Calculations with AM05 in Quantum ESPRESSO provided the effective electron mass, volume per atom and band gap of 8 crystals that contain potassium, which are presented in the following table.

\begin{tabular}{lrrr}
\hline
crystal & electron mass (mₑ) & volume per atom (Å³) & band gap (eV) \\
\hline
KN3 (R-3m) & 1.133 & 21.089 & 4.4 \\
KLaHf2O6 (Fm-3m) & 3.230 & 13.749 & 2.7 \\
KLaZr2O6 (Fm-3m) & 2.429 & 14.114 & 2.5 \\
K2TlBiCl6 (Fm-3m) & 0.293 & 36.750 & 2.0 \\
KLaTi2O6 (Fm-3m) & 0.549 & 11.774 & 1.8 \\
KZnP (P-6m2) & 0.142 & 23.931 & 0.9 \\
KZnSb (P-6m2) & 0.055 & 30.992 & 0.5 \\
KZnAs (P-6m2) & 0.048 & 26.260 & 0.3 \\
\hline
\end{tabular}

In the majority of cases, the crystals of larger effective electron mass are those of smaller volume per atom. KLaZr2O6 and KLaTi2O6 go against this tendency. KLaZr2O6 has the larger effective electron mass of the two (2.429 mₑ against 0.549 mₑ). Yet its volume per atom is larger: 14.114 Å³ against 11.774 Å³.

The 3 crystals that contain lanthanum have a mean volume per atom of 13.212 Å³, compared with 27.804 Å³ for the remaining ones. Moving down the group for the element that varies gives KZnP 23.931 Å³, KZnAs 26.260 Å³, KZnSb 30.992 Å³, with an increase in volume per atom at every step. Among the crystals in the table, K2TlBiCl6 has the largest volume per atom, at 36.750 Å³, and KLaTi2O6 has the smallest volume per atom, at 11.774 Å³.

Band gaps calculated with AM05 are usually smaller than measured ones.